Using Quantum ESPRESSO 7.5 and AM05, we determined the Fermi velocity and density of states near the Fermi level of 13 crystals of three elements. The table summarizes these results. The crystal structures had been relaxed with PBE before these calculations.

| crystal | mean Fermi velocity (×10⁵ m/s) | DOS within 0.2 eV of the Fermi level (states/eV per atom) |
|---|---|---|
| Sc2AlAg (F-43m) | 1.55 | 1.38 |
| TiTaCo (P3m1) | 1.91 | 1.52 |
| YHf2Ta (Pmm2) | 2.64 | 0.97 |
| TaCoMo (P3m1) | 2.94 | 1.16 |
| Fe2CoPd (P4/mmm) | 3.27 | 0.75 |
| Bi2TeC (Cm) | 4.44 | 0.16 |
| WMoSb2 (P-6m2) | 4.88 | 0.53 |
| In2PCl (R-3m) | 5.28 | 0.38 |
| LiTiO2 (P4/mmm) | 5.44 | 0.29 |
| Ni2AuSn (Heusler) | 6.28 | 0.57 |
| AuPt2Sn (Heusler) | 8.65 | 0.46 |
| Li2AlAg (F-43m) | 9.92 | 0.33 |
| Zn2AlAg (F-43m) | 12.27 | 0.39 |

Among these crystals, the density of states near the Fermi level was highest for TiTaCo, with 1.52 states/eV per atom, and lowest for Bi2TeC, with 0.16 states/eV per atom. Crystals with a higher density of states near the Fermi level mostly showed a lower Fermi velocity. One deviation concerned AuPt2Sn and Bi2TeC. Although AuPt2Sn had the higher density of states near the Fermi level, with 0.46 states/eV per atom against 0.16 states/eV per atom, its Fermi velocity (8.65 ×10⁵ m/s) was higher than that of Bi2TeC (4.44 ×10⁵ m/s). Zn2AlAg and LiTiO2 formed a further exception: the density of states near the Fermi level of Zn2AlAg was higher (0.39 states/eV per atom against 0.29 states/eV per atom), whereas its Fermi velocity was higher (12.27 ×10⁵ m/s against 5.44 ×10⁵ m/s). A mean density of states near the Fermi level of 1.22 states/eV per atom was found for the 3 crystals that contain tantalum, and one of 0.52 states/eV per atom for the rest.